Calculated change in volume per atom and maximum atomic spin moment of point defects in crystals that contain nitrogen

I calculated the change in volume per atom and maximum atomic spin moment of 16 point defects in crystals that contain nitrogen with r2SCAN, using VASP, and put the results in the table below.

| crystal | crystal structure | defect | change in volume (%) | max. spin moment of an atom (μB) |
|---|---|---|---|---|
| SiN2 | Pa-3 | Se-doped, cell of 24 atoms | 9.18 | 0.303 |
| Mg2SiGeN4 | Pc | 12.5% S | 9.12 | 0.130 |
| H4NF | P6_3mc | C-doped, cell of 36 atoms | 7.91 | 0.424 |
| AlN | rock salt | Ge-doped, cell of 54 atoms | 4.47 | 0.306 |
| Ti3CrN4 | P4/mmm | P-doped, cell of 32 atoms | 4.05 | 2.813 |
| SrMg2N2 | P4mm | Si-doped, cell of 40 atoms | 3.64 | 0.185 |
| Al2GaInN4 | I-4 | Hg-doped, cell of 32 atoms | 3.25 | 0.161 |
| ScN | zinc blende | Pb-doped, cell of 32 atoms | 2.00 | 0.140 |
| BaSi6N8O | Imm2 | Al-doped, cell of 32 atoms | 1.59 | 0.114 |
| Si3N4 | P6_3/m | C-doped, cell of 28 atoms | 1.34 | 0.387 |
| Al3Ga2In3N8 | Pm | 6.25% C | 1.08 | 0.328 |
| Sc2InN3 | C2/m | 8.33% C | 0.97 | 0.267 |
| KLiSnN2 | P-4m2 | 16.7% In | 0.92 | 0.143 |
| Zn3MoN4 | Pmn2_1 | C-doped, cell of 32 atoms | 0.54 | 0.256 |
| SiGe2Sn3N8 | Pm | 11.1% V | -1.34 | 0.944 |
| Zr3N4 | Fd-3m | 16.7% Al | -3.91 | 0.117 |

The maximum atomic spin moment tells you little about the change in volume per atom in this table. I don't see a consistent pattern. The maximum atomic spin moment ranges from 0.114 μB for Al-doped BaSi6N8O up to 2.813 μB for P-doped Ti3CrN4.